### Crystals of space group I-4m2 that contain oxygen: elastic constant C44, Poisson's ratio and formation energy

The table below lists the elastic constant C44, Poisson's ratio and formation energy of 12 crystals of space group I-4m2 that contain oxygen. All values were calculated with MACE-MPA-0 in MACE 0.3.16.

\begin{tabular}{lrrr}
\hline
crystal & C44 (GPa) & Poisson's ratio & formation energy (eV/atom) \\
\hline
ZrHfO4 & 20 & 0.390 & -3.6195 \\
LuTaSi2O8 & 90 & 0.295 & -3.1552 \\
YTi2TaO8 & 9 & 0.408 & -3.1543 \\
YTaSi2O8 & 76 & 0.307 & -3.1054 \\
ScTaSi2O8 & 87 & 0.299 & -3.0950 \\
YNbSi2O8 & 69 & 0.322 & -3.0034 \\
ScNbSi2O8 & 79 & 0.310 & -2.9857 \\
LaNbSi2O8 & 44 & 0.349 & -2.9185 \\
Na2LaNdO4 & 46 & 0.292 & -2.8102 \\
LaTaSiGeO8 & 21 & 0.370 & -2.7329 \\
LaTaGe2O8 & 56 & 0.333 & -2.4614 \\
TaNbGa2O8 & 54 & 0.349 & -2.4129 \\
\hline
\end{tabular}

Where the elastic constant C44 is higher, the Poisson's ratio is mostly lower. The tendency does not hold for ScNbSi2O8 and Na2LaNdO4: ScNbSi2O8 has the higher elastic constant C44, 79 GPa against 46 GPa, but a higher Poisson's ratio, 0.310 against 0.292.

The series ScNbSi2O8 0.310, YNbSi2O8 0.322, LaNbSi2O8 0.349 shows the Poisson's ratio increasing steadily as one element moves down its group. The Poisson's ratio ranges from 0.292 for Na2LaNdO4 to 0.408 for YTi2TaO8. Such calculations do not establish that the crystals can be made. Some of them have been described only on paper.